Calculated volume per atom and density of crystals of space group I4/m

Listed are 15 crystals of space group I4/m with their volume per atom and density, as calculated with EAM in LAMMPS. Unlike the other quantities, the mean atomic mass is taken from the formula rather than calculated.

```
crystal  mean atomic mass (u)  volume per atom (Å³)  density (g/cm³)
NiPt4                     168                14.118             19.7
TaMo4                     113                16.008             11.7
NiAg4                      98                16.107             10.1
CoCu4                      63                11.688              8.9
Pd4W                      122                15.551             13.0
Pd4Mo                     104                15.390             11.3
Cu4Mo                      70                12.695              9.2
Ta4W                      182                17.515             17.2
Al4Ni                      33                14.214              3.9
WMo4                      114                15.725             12.0
Zr9Pd11                   100                19.112              8.7
Ag4Mo                     105                17.200             10.2
Al4Ag                      43                16.692              4.3
Fe4Co                      56                11.575              8.1
Au4Mo                     177                17.170             17.1
```

Al4Ni has the lowest density (3.9 g/cm³), and NiPt4 the highest (19.7 g/cm³). In most cases the mean atomic mass is higher where the density is higher. The tendency does not hold for Cu4Mo and Zr9Pd11: the density of Cu4Mo is higher (9.2 g/cm³ against 8.7 g/cm³), while its mean atomic mass is lower (70 u against 100 u). That Zr9Pd11 is less dense than Cu4Mo while having heavier atoms follows from its volume per atom, 19.112 Å³ against 12.695 Å³. The series Cu4Mo 9.2 g/cm³, Ag4Mo 10.2 g/cm³, Au4Mo 17.1 g/cm³, differing by one element down a group, shows a density rising at every step.